## Crystals of space group P6_3mc: calculated volume per atom, formation energy and density

We calculated the volume per atom, formation energy and density of 14 crystals of space group P6_3mc with SevenNet-0 in SevenNet. The results are collected in the table below. The column with the mean atomic mass was not calculated. It is obtained from the formula of each crystal.

| crystal | volume per atom (Å³) | formation energy (eV/atom) | density (g/cm³) | mean atomic mass (u) |
|---|---|---|---|---|
| LuAuSn | 23.39 | -0.77 | 11.6 | 163.5 |
| ScAuGe | 19.12 | -0.75 | 9.1 | 104.9 |
| MoN | 10.24 | -0.48 | 8.9 | 55.0 |
| AgSnN | 17.04 | 0.36 | 7.8 | 80.2 |
| GeC | 12.19 | 0.41 | 5.8 | 42.3 |
| CaIn2BiP | 30.36 | -0.39 | 5.6 | 101.9 |
| Ba3GaPO7 | 18.71 | -2.63 | 4.6 | 52.1 |
| Zn2SeS | 21.91 | -0.75 | 4.6 | 60.4 |
| RbCdBr3 | 35.50 | -1.35 | 4.1 | 87.5 |
| MnZn4S5 | 20.60 | -0.76 | 3.8 | 47.7 |
| MgSe | 26.99 | -1.25 | 3.2 | 51.6 |
| SiC | 10.50 | -0.28 | 3.2 | 20.0 |
| Mg2SeS | 25.05 | -1.32 | 2.6 | 39.9 |
| SiCO4 | 13.69 | -1.74 | 2.1 | 17.3 |

- As a rule of thumb for this table, the higher the mean atomic mass, the higher the density. Not every pair of crystals follows it.
- The tendency does not hold for RbCdBr3 and GeC. For RbCdBr3, the mean atomic mass is 87.5 u and the density is 4.1 g/cm³. For GeC, they are 42.3 u and 5.8 g/cm³. So RbCdBr3 has the higher mean atomic mass but the lower density.
- A larger volume per atom accounts for the lower density of RbCdBr3. Each atom of RbCdBr3 occupies 35.50 Å³, while each atom of GeC occupies 12.19 Å³. Density is mean atomic mass over volume per atom, so RbCdBr3 ends up less dense than GeC despite its heavier atoms.
- Among these crystals, the density ranges from 2.1 g/cm³ for SiCO4 to 11.6 g/cm³ for LuAuSn.